A comparison of formation energy, mean nearest-neighbour distance and band gap across crystals of space group P3m1 that contain phosphorus

Listed below are the formation energy, mean nearest-neighbour distance and band gap of 8 crystals of space group P3m1 that contain phosphorus, each of them calculated at the AM05 level with SIESTA.

```
crystal    formation energy (eV/atom)  mean nearest-neighbour distance (Å)  band gap (eV)
In2PN                          0.0363                               2.2857          0.000
B3SbP2                        −0.0392                               2.0044          0.237
In3As2P                       −0.2262                               2.6100          0.000
Ga3InAsP3                     −0.3049                               2.4099          0.751
Li3LaAsP                      −1.0099                               2.6582          0.434
MgGeP2                        −0.0974                               2.3635          0.000
Al3As2P                       −0.4521                               2.4243          1.386
Ga2PN                         −0.2583                               2.0771          0.000
```

- In most cases, a crystal whose formation energy is higher than that of another has the smaller band gap of the two, though some pairs depart from this pattern.
- B3SbP2 runs against this tendency: its formation energy of −0.0392 eV/atom is higher than that of Ga2PN (−0.2583 eV/atom), yet its band gap, 0.237 eV, is larger than the 0.000 eV found for Ga2PN.
- For the 4 crystals that contain arsenic, the band gap averages 0.643 eV, whereas for the remaining crystals it averages 0.059 eV.